**Table of maximum shift of a host atom and defect formation energy for point defects in crystals that contain arsenic**

None of the values in this table are measured. The maximum shift of a host atom and defect formation energy of these 9 point defects in crystals that contain arsenic come from MACE-MPA-0 calculations carried out in MACE.

```
crystal,crystal structure,defect,max. shift of a host atom (Å),defect formation energy (eV)
GaInBiAs,R3m,"Ga vacancy, cell of 27 atoms",0.3,0.5
Al5SbAs4,I-4m2,"Sb interstitial, cell of 31 atoms",1.6,3.0
Ga2In2As3P,R3m,"As interstitial, cell of 33 atoms",1.3,2.1
Ga7As3P4,R3,"Ga vacancy (site 3 of 3), cell of 41 atoms",0.1,2.7
CdSnAsP,R3m,"Cd vacancy, cell of 27 atoms",0.7,1.2
BaPd2AsP,P4/mmm,"Pd-on-P antisite, cell of 30 atoms",0.3,0.6
Co3Ni3As4P2,Cm,"Ni-on-As antisite (site 3 of 4), cell of 24 atoms",0.7,1.3
AlInSbAs,Pmm2,"In-on-Al antisite, cell of 32 atoms",0.2,0.3
TaNbAsP,Imm2,"Ta vacancy, cell of 35 atoms",0.1,2.3
```

Sorting the table by defect formation energy does not put the maximum shift of a host atom in any recognisable order. The 3 crystals that contain indium have a mean defect formation energy of 1.0 eV. For the others the mean is 1.9 eV. All defects here are neutral. Their energies refer to atoms exchanged with the pure elements.